# Change in volume per atom and distance to the site's neighbours of point defects in crystals that contain zinc

The following 8 point defects in crystals that contain zinc are listed with their change in volume per atom and distance to the site's neighbours, as calculated in SevenNet with SevenNet-l3i5+D3(BJ).

```
crystal     crystal structure                      defect  change in volume (%)  mean distance to neighbours (Å)
ZnS                    P6_3mc                    12.5% Sb                   4.2                             2.64
Zn2TeS                    R3m                      25% Ga                   4.5                             2.57
Zn3Hg3Te5S               P3m1                    11.1% Cu                  -0.9                             2.57
VZn2AsO7                   Cm  Br-doped, cell of 33 atoms                   3.9                             2.43
Zn2TeSe                  P3m1   P-doped, cell of 36 atoms                  -1.9                             2.31
MgZn2CdO4                P3m1                     12.5% N                  -0.1                             2.06
Zn3CdO4                    Pm  Cu-doped, cell of 32 atoms                  -2.3                             1.99
ZnBeSe2                  P3m1   N-doped, cell of 36 atoms                  -3.7                             1.74
```

Crystals with a larger change in volume per atom mostly have a larger distance to the site's neighbours as well. Compare Br-doped VZn2AsO7 and Zn3Hg3Te5S with 11.1% Cu: change in volume per atom 3.9 % against -0.9 %, distance to the site's neighbours 2.43 Å against 2.57 Å. Here the larger change in volume per atom comes with a distance to the site's neighbours that is smaller. Of the crystals listed, ZnS with 12.5% Sb has the largest distance to the site's neighbours and N-doped ZnBeSe2 the smallest.